Here are 10 single layers. We calculated their ionisation energy, minimum direct gap and electron affinity with r2SCAN+rVV10, using VASP. Before these runs, the structures had already been relaxed, using PBEsol.

<table>
<tr><th>crystal</th><th>ionisation energy (eV)</th><th>minimum direct gap (eV)</th><th>electron affinity (eV)</th></tr>
<tr><td>BiSb3Te6</td><td>5.2</td><td>1.132</td><td>4.197</td></tr>
<tr><td>ZrHf2S6</td><td>6.7</td><td>1.570</td><td>5.198</td></tr>
<tr><td>BiAsN2F2</td><td>6.2</td><td>2.812</td><td>3.420</td></tr>
<tr><td>MoTeSe</td><td>5.2</td><td>1.477</td><td>3.703</td></tr>
<tr><td>CdGeCl6</td><td>8.1</td><td>3.167</td><td>4.889</td></tr>
<tr><td>CdBr2</td><td>7.6</td><td>4.029</td><td>3.534</td></tr>
<tr><td>CdCl2</td><td>8.3</td><td>4.753</td><td>3.560</td></tr>
<tr><td>CdI2</td><td>6.6</td><td>3.155</td><td>3.662</td></tr>
<tr><td>ZrHfS4</td><td>6.7</td><td>1.429</td><td>5.239</td></tr>
<tr><td>HgGeCl6</td><td>7.8</td><td>2.953</td><td>4.857</td></tr>
</table>

Compare CdI2 and ZrHfS4. The ionisation energy is almost the same, 6.6 eV and 6.7 eV. The minimum direct gap isn't: 3.155 eV against 1.429 eV. Put the ionisation energy next to the minimum direct gap. Mostly, when one goes up, so does the other.

Here's an exception. The ionisation energy of ZrHfS4, 6.7 eV, is higher than the 6.2 eV of BiAsN2F2. Even so, the minimum direct gap of ZrHfS4 is smaller: 1.429 eV, where BiAsN2F2 has 2.812 eV. Mean ionisation energy: 8.1 eV for the 3 crystals that contain chlorine, 6.3 eV for the others.